# The density, volume per atom and maximum atomic spin moment of crystals of space group Pm

What follows is a set of 6 crystals of space group Pm, with the density, volume per atom and maximum atomic spin moment of each worked out by calculation with WC in SIESTA.

\begin{tabular}{lrrr}
\hline
crystal & density (g/cm³) & volume per atom (Å³) & max. spin moment of an atom (μB) \\
\hline
AlNiCu2Ag & 8.1 & 13.143 & 0.21 \\
Al2Ni2Cu3Ag3 & 8.3 & 13.686 & 0.24 \\
Al2Ni2CuAg5 & 8.6 & 14.968 & 0.36 \\
TiNbV2O8 & 4.9 & 10.492 & 1.37 \\
TiV2WO8 & 6.2 & 10.340 & 1.45 \\
Mn3CoB4 & 6.9 & 8.063 & 1.91 \\
\hline
\end{tabular}

The density spans the range from 4.9 g/cm³ for TiNbV2O8 to 8.6 g/cm³ for Al2Ni2CuAg5. On the whole, crystals with a larger volume per atom also have a higher density, though the rule is not strict.

The comparison of TiNbV2O8 with Mn3CoB4 goes against the trend. With 10.492 Å³ to 8.063 Å³, TiNbV2O8 has the larger volume per atom, but with 4.9 g/cm³ to 6.9 g/cm³, its density is the lower of the two. Mean atomic mass divided by volume per atom gives the density. Working in u and Å³, the ratio needs multiplying by 1.6605 to come out in g/cm³. A mean density of 8.3 g/cm³ for the 3 crystals that contain nickel compares with 6.0 g/cm³ for all the others. These results do not reveal whether each crystal can be produced in practice. A few of them exist only on paper.